Shear modulus and elastic constant C13 for crystals of space group P3m1

This table holds calculated shear modulus and elastic constant C13 for 12 crystals of space group P3m1. The method was PET-OMat-S, and the program was UPET.

\begin{tabular}{lrr}
\hline
crystal & shear modulus (GPa) & C13 (GPa) \\
\hline
Al2Ga3In3Sb8 & 22 & 21 \\
MgCdTe2 & 13 & 22 \\
Hg3SeS2 & 16 & 29 \\
InPdSn & 22 & 32 \\
GaAuBi2 & 3 & 33 \\
InAu2SnSb & 4 & 52 \\
Sc2CS & 24 & 62 \\
CuAg & 30 & 76 \\
Zr2Fe8WMo & 59 & 79 \\
TiMoGe & 27 & 90 \\
Co5CuPt2 & 85 & 105 \\
ZrCr3CN3 & 152 & 181 \\
\hline
\end{tabular}

The elastic constant C13 spans from 21 GPa for Al2Ga3In3Sb8 to 181 GPa for ZrCr3CN3. In most cases, where the shear modulus is higher, the elastic constant C13 is higher. Al2Ga3In3Sb8 goes against this. Its shear modulus is higher than that of GaAuBi2 (22 GPa against 3 GPa). Yet its elastic constant C13 is lower (21 GPa against 33 GPa). One more exception concerns Hg3SeS2 and InAu2SnSb. The shear modulus is 16 GPa for Hg3SeS2 and 4 GPa for InAu2SnSb, so it is higher for Hg3SeS2. The elastic constant C13 is 29 GPa for Hg3SeS2 and 52 GPa for InAu2SnSb. So Hg3SeS2 has the lower elastic constant C13 here as well. Group 1: the 3 crystals that contain indium, mean elastic constant C13 35 GPa. Group 2: all others, mean elastic constant C13 75 GPa.